Results for crystals that contain tin: effective electron mass, volume per atom and density

Here you'll find 9 crystals that contain tin. For each, the effective electron mass, volume per atom and density were calculated with PW91 in GPAW.

| crystal | structure | electron mass (mₑ) | volume per atom (Å³) | density (g/cm³) |
|---|---|---|---|---|
| HfTiSn2O6 | Amm2 | 1.1 | 13.921 | 6.677 |
| ZnSn2SeS2 | P3m1 | 0.8 | 31.347 | 3.937 |
| SnSiO4 | I-4 | 0.6 | 18.456 | 3.161 |
| HfSnTe2Se2 | C2 | 0.6 | 37.752 | 5.207 |
| KScHfSnO6 | Pm | 0.5 | 14.119 | 5.613 |
| HfSnO4 | Cmmm | 0.3 | 12.664 | 7.893 |
| SrCaSn2O6 | P4/mmm | 0.2 | 13.513 | 5.666 |
| BaSnO3 | cubic perovskite | 0.1 | 14.488 | 6.969 |
| MgSnN2 | I-42d | 0.1 | 14.234 | 4.988 |

The density ranges from 3.161 g/cm³ for SnSiO4 up to 7.893 g/cm³ for HfSnO4. There is a general tendency here: the density is mostly lower where the volume per atom is larger. HfSnTe2Se2 doesn't follow this tendency: its volume per atom is larger than that of SnSiO4 (37.752 Å³ against 18.456 Å³), yet its density is higher (5.207 g/cm³ against 3.161 g/cm³). HfSnTe2Se2 has the larger volume per atom but is still the denser of the two. Its atoms are heavier on average, at 118 u compared with 35 u for SnSiO4. Because density is mean atomic mass divided by volume per atom, that is enough to put HfSnTe2Se2 ahead. Compare BaSnO3 and MgSnN2: almost the same volume per atom, at 14.488 Å³ and 14.234 Å³, but a density of 6.969 g/cm³ against 4.988 g/cm³. On average, the density is 6.348 g/cm³ for the 4 crystals that contain hafnium and 4.944 g/cm³ for the rest.